**Crystals that contain lithium compared by elastic constant C12 and maximum zone-centre phonon frequency without LO shift**

None of the values in this table are measured. The elastic constant C12 and maximum zone-centre phonon frequency without LO shift of these 14 crystals that contain lithium come from PET-MAD-S 1.6 calculations carried out in UPET.

```
crystal     structure  C12 (GPa)  max. phonon at Γ, no LO shift (cm⁻¹)
LiLa2MgAg4     P4/mmm         76                                222.70
Li2ZrWO6           R3         53                                889.34
Li2CuSb       Heusler         52                                352.95
Na3Li2F5         R-3m         45                                564.23
LiCuH2         P4/mmm         41                               1108.74
Li2AlAg       Heusler         39                                403.02
LiPbN        P4_2/mmc         35                                730.20
LiCuIBr          P3m1         29                                292.27
LiSn2As2         R-3m         29                                230.62
SrLi4TeC          R3m         29                                513.34
Li4AgCl5       I4/mmm         27                                354.33
Li2HfWSe6          R3         25                                309.66
Li2WGeTe6          R3         25                                333.81
Li4AsF           R-3m         22                                628.36
```

If you look for a link between elastic constant C12 and maximum zone-centre phonon frequency without LO shift in these data, you will not find a clear one. The maximum zone-centre phonon frequency without LO shift runs from 222.70 cm⁻¹ for LiLa2MgAg4 up to 1108.74 cm⁻¹ for LiCuH2.